## Aluminium vacancies: outward shift of the neighbours, defect formation energy and maximum shift of a host atom

We calculated the outward shift of the neighbours, defect formation energy and maximum shift of a host atom of 9 aluminium vacancies with PET-OMat-S, using UPET 0.3.1. The results are given in the table.

```json
[
  {"crystal": "MgAl2", "crystal structure": "I4/mmm", "defect": "Al vacancy, cell of 26 atoms", "mean outward shift of neighbours (Å)": -0.019, "defect formation energy (eV)": 0.7, "max. shift of a host atom (Å)": 0.08},
  {"crystal": "AlCoAg", "crystal structure": "I4mm", "defect": "Al vacancy, cell of 26 atoms", "mean outward shift of neighbours (Å)": -0.356, "defect formation energy (eV)": 2.2, "max. shift of a host atom (Å)": 0.38},
  {"crystal": "Al6Pt6W", "crystal structure": "Cm", "defect": "Al vacancy (site 2 of 4), cell of 25 atoms", "mean outward shift of neighbours (Å)": -0.034, "defect formation energy (eV)": 2.4, "max. shift of a host atom (Å)": 0.15},
  {"crystal": "Al3AsP2", "crystal structure": "P3m1", "defect": "Al vacancy (next to 3 As and 1 P), cell of 23 atoms", "mean outward shift of neighbours (Å)": -0.035, "defect formation energy (eV)": 4.0, "max. shift of a host atom (Å)": 0.17},
  {"crystal": "AlGaS3", "crystal structure": "Cm", "defect": "Al vacancy (4-fold site), cell of 29 atoms", "mean outward shift of neighbours (Å)": -0.053, "defect formation energy (eV)": 4.7, "max. shift of a host atom (Å)": 0.75},
  {"crystal": "Sc3AlN4", "crystal structure": "R-3m", "defect": "Al vacancy, cell of 31 atoms", "mean outward shift of neighbours (Å)": 0.118, "defect formation energy (eV)": 7.7, "max. shift of a host atom (Å)": 0.12},
  {"crystal": "InAlN2", "crystal structure": "P3m1", "defect": "Al vacancy (site 2 of 2), cell of 31 atoms", "mean outward shift of neighbours (Å)": 0.273, "defect formation energy (eV)": 8.4, "max. shift of a host atom (Å)": 0.31},
  {"crystal": "Al2GaN3", "crystal structure": "P3m1", "defect": "Al vacancy (site 1 of 4), cell of 47 atoms", "mean outward shift of neighbours (Å)": 0.214, "defect formation energy (eV)": 8.4, "max. shift of a host atom (Å)": 0.22},
  {"crystal": "AlGaO3", "crystal structure": "R3m", "defect": "Al vacancy (6-fold site), cell of 39 atoms", "mean outward shift of neighbours (Å)": 0.243, "defect formation energy (eV)": 10.5, "max. shift of a host atom (Å)": 0.29}
]
```

At 0.273 Å, the outward shift of the neighbours of the Al vacancy in InAlN2 is the largest in the set. The outward shift of the neighbours of the Al vacancy in AlCoAg is the smallest, at −0.356 Å. The defect formation energy and the outward shift of the neighbours tend to rise together. An exception is the Al vacancy in AlGaS3. Its defect formation energy is higher than that of the Al vacancy in MgAl2 (4.7 eV against 0.7 eV), but its outward shift of the neighbours is smaller: −0.053 Å against −0.019 Å. For the 3 crystals that contain nitrogen, the mean outward shift of the neighbours is 0.202 Å, against −0.042 Å for the rest.

Each defect is neutral, and its energy is for atoms exchanged with the pure elements.